The following 8 crystals of space group P6_3/mmc were calculated with PBEsol, using the unnamed code. For each crystal the table shows the electron–phonon coupling constant, shear modulus, basal-plane phonon-limited resistivity at 300 K and elastic constant C33.

```
crystal   electron–phonon coupling λ  shear modulus (GPa)  basal-plane phonon-limited resistivity at 300 K (μΩ cm)  C33 (GPa)
Zr2AlN                          0.34                  101                                                    21.83     254.20
Nb2Al3Ni                        0.13                  113                                                    39.13     313.21
ZrHfN2                          0.12                  189                                                    35.78     504.76
Ti3InN2                         0.54                  120                                                    63.51     309.93
Nb2Al3Pt                        0.14                  109                                                    32.00     339.42
Nb2SnC                          0.40                   92                                                    12.18     279.57
Zr2GaC                          0.33                   93                                                    18.09     235.97
Hf2AlN                          0.30                  115                                                    16.68     273.79
```

The basal-plane phonon-limited resistivity at 300 K and the shear modulus tend to go together in this table: a higher basal-plane phonon-limited resistivity at 300 K usually comes with a higher shear modulus. The trend does not hold for Zr2AlN and Hf2AlN. The basal-plane phonon-limited resistivity at 300 K is 21.83 μΩ cm for Zr2AlN and 16.68 μΩ cm for Hf2AlN, while the shear modulus is 101 GPa and 115 GPa respectively, so the shear modulus of Zr2AlN is lower.